**Crystals of space group P-3m1: formation energy, density of states near the Fermi level and mean nearest-neighbour distance**

Listed below are formation energy, density of states near the Fermi level and mean nearest-neighbour distance of 8 crystals of space group P-3m1. Every value was calculated with PBE using SIESTA.

\begin{tabular}{lrrr}
\hline
crystal & formation energy (eV/atom) & DOS within 0.2 eV of the Fermi level (states/eV per atom) & mean nearest-neighbour distance (Å) \\
\hline
HfTi2N3 & -1.9076 & 0.36 & 2.169 \\
NaVS2 & -1.1140 & 1.09 & 2.569 \\
Y2NbTe2S & -1.0239 & 0.77 & 2.803 \\
HfW2N3 & -0.5921 & 0.42 & 2.191 \\
SrAl2Ge2 & -0.4401 & 0.11 & 2.713 \\
YAl2Si2 & -0.4005 & 0.33 & 2.606 \\
NiAuSn2 & -0.1195 & 0.49 & 2.673 \\
Cu3P & 0.0090 & 0.21 & 2.362 \\
\hline
\end{tabular}

The mean nearest-neighbour distance is largest for Y2NbTe2S (2.803 Å) and smallest for HfTi2N3 (2.169 Å). Across the table, the mean nearest-neighbour distance and the formation energy vary without a clear connection. For HfTi2N3 and HfW2N3, similar values of mean nearest-neighbour distance, 2.169 Å and 2.191 Å, come with distinct values of formation energy, −1.9076 eV/atom and −0.5921 eV/atom.